**The band gap, mean nearest-neighbour distance and density of crystals that contain sulfur**

VASP 6.6.1 was used to compute the band gap, mean nearest-neighbour distance and density of 10 crystals that contain sulfur with LAK. The table collects the results. One column needs no calculation. The mean atomic mass comes straight from the formula.

```
crystal,structure,band gap (eV),mean nearest-neighbour distance (Å),mean atomic mass (u),density (g/cm³)
SrSnS3,cubic perovskite,0.0,2.72,60.5,3.963
Pt2SeS,P4/mmm,0.0,2.61,125.3,11.687
GeSb2S4,I-4m2,0.0,2.74,63.5,4.345
HgS,zinc blende,0.0,2.62,116.3,6.990
NaNbS2,P6_3/mmc,0.9,2.61,45.0,4.078
RbLiSO,P3m1,1.0,2.12,35.1,2.555
MgCdS2,P4/mmm,1.2,2.70,50.2,4.221
MgCdSeS,Pmm2,2.4,2.53,61.9,3.898
ZnS,zinc blende,3.0,2.37,48.7,3.958
Be4SeS3,P-43m,3.6,2.14,26.4,2.857
```

The density ranges from 2.555 g/cm³ for RbLiSO up to 11.687 g/cm³ for Pt2SeS. As a rule, the mean atomic mass goes up with the density. It is a tendency, not a law. The tendency does not hold for NaNbS2 and MgCdSeS. With 4.078 g/cm³ against 3.898 g/cm³, NaNbS2 has the higher density, but with 45.0 u against 61.9 u, its mean atomic mass is lower. The volume per atom of MgCdSeS is 26.387 Å³. For NaNbS2 it is 18.326 Å³. This is why MgCdSeS ends up less dense than NaNbS2, even though its atoms weigh more.